# Point defects in crystals that contain lanthanum: maximum gap near the Fermi level, maximum atomic spin moment, outward shift of the neighbours and maximum shift of a host atom

Below are the maximum gap near the Fermi level, maximum atomic spin moment, outward shift of the neighbours and maximum shift of a host atom of 10 point defects in crystals that contain lanthanum. All values were calculated with PBE, using Quantum ESPRESSO.

| crystal | crystal structure | defect | max. gap near the Fermi level (eV) | max. spin moment of an atom (μB) | mean outward shift of neighbours (Å) | max. shift of a host atom (Å) |
|---|---|---|---|---|---|---|
| LaYAl2O6 | R32 | La vacancy, cell of 39 atoms | 4.6 | 0.3 | 0.070 | 0.096 |
| La5YO9 | P3m1 | La vacancy (site 2 of 5), cell of 44 atoms | 3.9 | 0.2 | 0.349 | 1.032 |
| La3YO6 | Pm | La vacancy (site 3 of 3), cell of 29 atoms | 3.4 | 0.6 | 0.296 | 0.780 |
| LaYO3 | P3m1 | Y vacancy (site 2 of 3), cell of 44 atoms | 3.1 | 0.5 | 0.339 | 0.986 |
| LaScSi2O7 | C2 | Si vacancy, cell of 32 atoms | 2.7 | 0.6 | -0.149 | 1.376 |
| LaNbSi2O8 | I-4m2 | Nb-on-Si antisite (site 1 of 2), cell of 36 atoms | 1.9 | 0.2 | 0.168 | 0.170 |
| KLaTi2O6 | Amm2 | Ti vacancy (site 1 of 2), cell of 29 atoms | 1.8 | 0.6 | 0.146 | 0.386 |
| La2CrAlO6 | R-3 | La-on-Al antisite, cell of 40 atoms | 1.4 | 2.2 | 0.273 | 0.406 |
| La2Se2S | P-6m2 | Se vacancy, cell of 34 atoms | 1.3 | 0.1 | 0.218 | 1.247 |
| La3CuGeSe7 | P6_3 | Ge-on-Se antisite (site 1 of 3), cell of 24 atoms | 0.3 | 0.4 | -0.022 | 0.118 |

The maximum atomic spin moment ranges from 0.1 μB for the Se vacancy in La2Se2S to 2.2 μB for the La-on-Al antisite in La2CrAlO6. The outward shift of the neighbours does not follow the maximum atomic spin moment in any evident way in this table.